# Table of scandium-doped crystals with substitution energy and gap between filled and empty levels

Here are 6 scandium-doped crystals with their substitution energy and gap between filled and empty levels. These values come from PBE calculations run in VASP.

```
crystal     crystal structure                      defect  substitution energy (eV)  gap between filled and empty levels (eV)
Al2Ga3InN6              P-4m2  Sc-doped, cell of 48 atoms                      -3.5                                       1.6
MgAlInO4                  R3m  Sc-doped, cell of 28 atoms                      -0.5                                       0.0
MgTi2MnO6                  R3  Sc-doped, cell of 40 atoms                      -0.2                                       0.0
Ba2HfTiO6              P4/mmm  Sc-doped, cell of 40 atoms                       1.2                                       0.0
TiSiC2                   P3m1  Sc-doped, cell of 36 atoms                       1.3                                       0.0
ZrHfO4                  P-4m2  Sc-doped, cell of 24 atoms                       2.6                                       0.0
```

Looking down the columns, crystals with a larger gap between filled and empty levels usually show a lower substitution energy. If you sort by substitution energy, Sc-doped ZrHfO4 comes out on top with 2.6 eV and Sc-doped Al2Ga3InN6 at the bottom with -3.5 eV.